# Computed density and lattice parameter a for crystals of space group Cmm2

Calculations with PET-OMat-S+D3(BJ), performed in UPET 0.3.1, provide the density and lattice parameter a of the 6 crystals of space group Cmm2 shown below.

\begin{tabular}{lrr}
\hline
crystal & density (g/cm³) & a (Å) \\
\hline
InB7N8 & 3.28 & 5.316 \\
AlGaIn2As2P2 & 4.64 & 8.121 \\
W2Se3O3 & 5.10 & 7.224 \\
HfTi3N4Cl4 & 4.21 & 6.622 \\
ZrTi3N4Cl4 & 3.49 & 6.647 \\
MgCdB4H16 & 1.69 & 8.204 \\
\hline
\end{tabular}

At 5.10 g/cm³, W2Se3O3 has the highest density in the table, and MgCdB4H16, at 1.69 g/cm³, has the lowest. Within this set, the density does not follow the lattice parameter a in any recognizable way.